### Calculated mean nearest-neighbour distance, work function and surface energy of films with (100) faces that contain carbon

The following table holds calculated values of the mean nearest-neighbour distance, work function and surface energy for 14 films with (100) faces that contain carbon. The calculations were done with PBEsol in GPAW 26.7.0.

| crystal | crystal structure | film | mean nearest-neighbour distance (Å) | work function (eV) | surface energy (J/m²) |
|---|---|---|---|---|---|
| Zr4As4C(100) | I4/mmm | 7.0 Å | 2.45 | 4.2 | 0.779 |
| Si5Ge4C(100) | Imm2 | 7.5 Å | 2.19 | 4.8 | 1.120 |
| Ta2Nb3WC6(100) | C2/m | 14.1 Å | 2.16 | 4.1 | 3.382 |
| Si3Sn2C(100) | Imm2 | 11.2 Å | 2.14 | 4.6 | 0.613 |
| Si2Ge3C(100) | Imm2 | 5.4 Å | 2.14 | 4.9 | 0.937 |
| Nb2C(100) | Pnma | 5.4 Å | 2.11 | 3.5 | 3.409 |
| Si2GeC(100) | P-4m2 | 8.7 Å | 2.05 | 4.5 | 0.935 |
| SiGe2C(100) | Pmn2_1 | 4.6 Å | 2.02 | 4.9 | 1.434 |
| Si3GeC2(100) | I-4m2 | 8.2 Å | 1.96 | 4.5 | 1.315 |
| LuNi2B2C(100) | I4/mmm | 6.9 Å | 1.81 | 4.4 | 2.573 |
| YNi2B2C(100) | I4/mmm | 3.5 Å | 1.80 | 4.4 | 2.371 |
| YC2(100) | I4/mmm | 9.1 Å | 1.68 | 3.3 | 1.393 |
| CaCO(100) | I4mm | 3.6 Å | 1.64 | 3.1 | 0.551 |
| GeC3(100) | Imm2 | 4.2 Å | 1.56 | 5.0 | 1.111 |

No clear relation between the work function and the mean nearest-neighbour distance can be seen in this table. Of all crystals listed, Zr4As4C(100) has the largest mean nearest-neighbour distance, at 2.45 Å, and GeC3(100) the smallest, at 1.56 Å.